Calculated defect formation energy and density of states near the Fermi level for point defects in crystals that contain silver

This brief covers 9 point defects in crystals that contain silver. For each, it gives defect formation energy and density of states near the Fermi level. The values come from PBE calculations run in VASP.

| crystal | crystal structure | defect | defect formation energy (eV) | DOS within 0.4 eV of the Fermi level (states/eV per atom) |
|---|---|---|---|---|
| Ti6AgAu | Fm-3m | Ag-on-Ti antisite, cell of 32 atoms | 0.2 | 1.564 |
| AgSn2 | fluorite | Ag vacancy, cell of 23 atoms | 0.3 | 0.521 |
| Cu3AgPt | R3m | Pt-on-Ag antisite, cell of 35 atoms | -0.2 | 0.372 |
| Ga2Ag | P4/mmm | Ga vacancy, cell of 23 atoms | 0.6 | 0.359 |
| AlAg | Pmmn | H interstitial, −1.2% biaxial strain in the (010) plane, cell of 33 atoms | 0.9 | 0.272 |
| AgSe | zinc blende | Ag-on-Se antisite, cell of 32 atoms | 0.4 | 0.769 |
| Mg2CuAgSb2 | R3m | Li interstitial, cell of 25 atoms | -0.1 | 0.186 |
| Mg2ZnAg | Heusler | Zn-on-Mg antisite, cell of 32 atoms | 0.4 | 0.281 |
| Li2AgSn | Heusler | Sn-on-Ag antisite, cell of 32 atoms | 0.0 | 0.339 |

At the top of the density of states near the Fermi level range is the Ag-on-Ti antisite in Ti6AgAu, with 1.564 states/eV per atom. At the bottom is the Li interstitial in Mg2CuAgSb2, with 0.186 states/eV per atom. In this set, the defect formation energy does not follow the density of states near the Fermi level in any clear way.

All defects are in the neutral state. Energies are given for exchange of atoms with the pure elements.